## Calculated elastic constant C11, maximum zone-centre phonon frequency without LO shift and density for crystals that contain nitrogen

The 13 crystals that contain nitrogen in this table are compared by elastic constant C11, maximum zone-centre phonon frequency without LO shift and density. The calculations used PET-OMAD-S and were run in UPET.

```
crystal     structure  C11 (GPa)  max. phonon at Γ, no LO shift (cm⁻¹)  density (g/cm³)
TaWMoN3         P-6m2        534                                   548             13.6
ZrTaN2            P-6        425                                   713             10.5
InN          wurtzite        198                                   554              6.9
YAlIn2N4       I4/mmm        281                                   593              6.9
LaN         rock salt        244                                    77              6.9
VN            WC type        618                                   603              6.5
Zr5SiN8         F-43m        339                                   795              5.6
Sr6BiSbN2       Fm-3m        113                                   412              5.4
MgSnN2           P3m1        222                                   657              5.1
ZnSiN2           P3m1        320                                  1004              4.8
Al4Ga2As5N       P3m1        102                                   697              4.2
Al6Sb2P3N        P3m1         64                                   693              3.4
KN3              R-3m         22                                  2140              1.7
```

Crystals with a higher density tend to have a higher elastic constant C11. The tendency does not hold for InN and ZnSiN2. The density of InN, 6.9 g/cm³, is higher than that of ZnSiN2, 4.8 g/cm³, but its elastic constant C11, 198 GPa, is lower than the 320 GPa of ZnSiN2. VN has the highest elastic constant C11 in the table (618 GPa). The lowest elastic constant C11 is found for KN3 (22 GPa).